Effective hole mass, effective electron mass and band gap of crystals that contain germanium from calculation

The following table gives calculated values of effective hole mass, effective electron mass and band gap for 15 crystals that contain germanium. The calculations were carried out in GPAW with local orbitals at the LDA level. Before these calculations, the crystal structures had been relaxed with rev-vdW-DF2. The mean atomic mass is included for comparison. It follows from the formula and is not an outcome of the calculations.

| crystal | structure | hole mass (mₑ) | mean atomic mass (u) | electron mass (mₑ) | band gap (eV) |
|---|---|---|---|---|---|
| CdGeO2 | Pnma | 1.1 | 54.3 | 0.755 | 1.559 |
| Ge2Sn2TeSeS2 | Pm | 0.4 | 81.7 | 0.446 | 0.402 |
| GeS | Pnma | 0.4 | 52.3 | 0.254 | 0.995 |
| Ge8Se7S | Pm | 0.4 | 72.9 | 0.232 | 0.676 |
| Sc2Ge2Se5 | P-3m1 | 0.8 | 70.0 | 0.230 | 0.759 |
| Ge2SeS | P2_1/m | 0.5 | 64.1 | 0.228 | 0.879 |
| GeBi2Sb2S7 | P-3m1 | 0.3 | 79.9 | 0.222 | 0.371 |
| Ge2SeS | Pmc2_1 | 0.4 | 64.1 | 0.221 | 0.866 |
| Ge4TeSe3 | Pm | 0.4 | 81.9 | 0.215 | 0.464 |
| Ge8Te2Se5S | Pm | 0.4 | 78.9 | 0.214 | 0.445 |
| GeBiSb3S7 | P3m1 | 0.3 | 72.6 | 0.204 | 0.345 |
| Ge4TeSe3 | Cmc2_1 | 0.3 | 81.9 | 0.198 | 0.451 |
| Y2Ge2Te5 | P-3m1 | 0.5 | 106.8 | 0.172 | 0.892 |
| GeBi4Te7 | P-3m1 | 0.1 | 150.1 | 0.112 | 0.400 |
| Ge2BiSbTe5 | P3m1 | 0.1 | 123.8 | 0.105 | 0.390 |

The band gap and the effective hole mass broadly rise together: crystals whose band gap is larger usually also have a larger effective hole mass. One pair that departs from this trend is GeS and Sc2Ge2Se5. Although the band gap of GeS is larger (0.995 eV compared with 0.759 eV), its effective hole mass of 0.4 mₑ is smaller than the 0.8 mₑ found for Sc2Ge2Se5. The band gap of CdGeO2, 1.559 eV, is the largest in the set, whereas that of GeBiSb3S7, 0.345 eV, is the smallest. If only the 4 crystals that contain bismuth are considered, the average band gap is 0.377 eV, whereas the other crystals give an average of 0.763 eV.